## Results for crystals of space group Cmm2: density and mean nearest-neighbour distance

The table lists the density and mean nearest-neighbour distance of 15 crystals of space group Cmm2, calculated with PBEsol in GPAW 26.7.0. The mean atomic mass requires no calculation of the crystal. It follows from the formula alone.

<table>
<tr><th>crystal</th><th>density (g/cm³)</th><th>mean atomic mass (u)</th><th>mean nearest-neighbour distance (Å)</th></tr>
<tr><td>SiGeSn2O8</td><td>6.25</td><td>39</td><td>1.878</td></tr>
<tr><td>Si5Ge3</td><td>3.53</td><td>45</td><td>2.379</td></tr>
<tr><td>Si5Sn2C</td><td>4.01</td><td>49</td><td>2.203</td></tr>
<tr><td>Hf2GeSnO8</td><td>8.02</td><td>56</td><td>1.983</td></tr>
<tr><td>Al5Cu4Rh3</td><td>7.09</td><td>58</td><td>2.425</td></tr>
<tr><td>TaWMo2Si8</td><td>7.94</td><td>65</td><td>2.610</td></tr>
<tr><td>SiGe7</td><td>4.94</td><td>67</td><td>2.423</td></tr>
<tr><td>Ge2Sn3C3</td><td>6.14</td><td>67</td><td>1.996</td></tr>
<tr><td>Li3TaTe2Se2</td><td>3.95</td><td>77</td><td>2.520</td></tr>
<tr><td>Ti2VWSe8</td><td>6.30</td><td>80</td><td>2.450</td></tr>
<tr><td>SiGeSn2Se8</td><td>5.44</td><td>81</td><td>2.516</td></tr>
<tr><td>Nb2Cd3Sb2P2</td><td>6.29</td><td>92</td><td>2.516</td></tr>
<tr><td>AlIn3Sb2As2</td><td>5.35</td><td>96</td><td>2.603</td></tr>
<tr><td>NbAu3Te2S2</td><td>8.28</td><td>125</td><td>2.452</td></tr>
<tr><td>Ta2NbW3</td><td>16.83</td><td>168</td><td>2.739</td></tr>
</table>

Crystals with a higher mean atomic mass tend to have a larger mean nearest-neighbour distance as well, though not without exception. The tendency does not hold for NbAu3Te2S2 and TaWMo2Si8. Although NbAu3Te2S2 has a higher mean atomic mass (125 u, compared with 65 u), its mean nearest-neighbour distance is smaller: 2.452 Å against 2.610 Å. No crystal here exceeds Ta2NbW3 in mean nearest-neighbour distance, and none falls below SiGeSn2O8.